# Films with (10-10) faces: density of states near the Fermi level and work function

Calculations with PBE in SIESTA gave the density of states near the Fermi level and work function of 12 films with (10-10) faces, which are collected in this table. The calculations used structures previously relaxed with PBEsol.

| crystal | crystal structure | film | DOS within 0.2 eV of the Fermi level (states/eV per atom) | work function (eV) |
|---|---|---|---|---|
| Cu(10-10) | hcp | 6.6 Å | 0.341 | 4.7 |
| Li2Mg3Au(10-10) | P-3m1 | 16.1 Å | 0.382 | 2.7 |
| PtTe2(10-10) | CdI2 type | 14.0 Å | 0.393 | 4.8 |
| NbN(10-10) | NiAs type | 7.7 Å | 0.451 | 3.1 |
| ZrMoP(10-10) | P-62m | 17.9 Å | 0.503 | 3.3 |
| ZrVC2(10-10) | R-3m | 5.4 Å | 0.520 | 3.5 |
| TiMoN2(10-10) | P-3m1 | 7.4 Å | 0.577 | 4.0 |
| VBe2(10-10) | P6_3/mmc | 11.3 Å | 0.623 | 3.8 |
| MnCrTe2(10-10) | P-3m1 | 3.5 Å | 0.657 | 4.2 |
| V2C(10-10) | CdI2 type | 12.4 Å | 0.755 | 2.8 |
| MoN(10-10) | NiAs type | 7.5 Å | 0.854 | 3.7 |
| FeCo(10-10) | R-3m | 4.3 Å | 1.070 | 4.2 |

The work function and the density of states near the Fermi level appeared unrelated across the table. The highest density of states near the Fermi level in the table, 1.070 states/eV per atom, was found for FeCo(10-10). The lowest, 0.341 states/eV per atom, was found for Cu(10-10).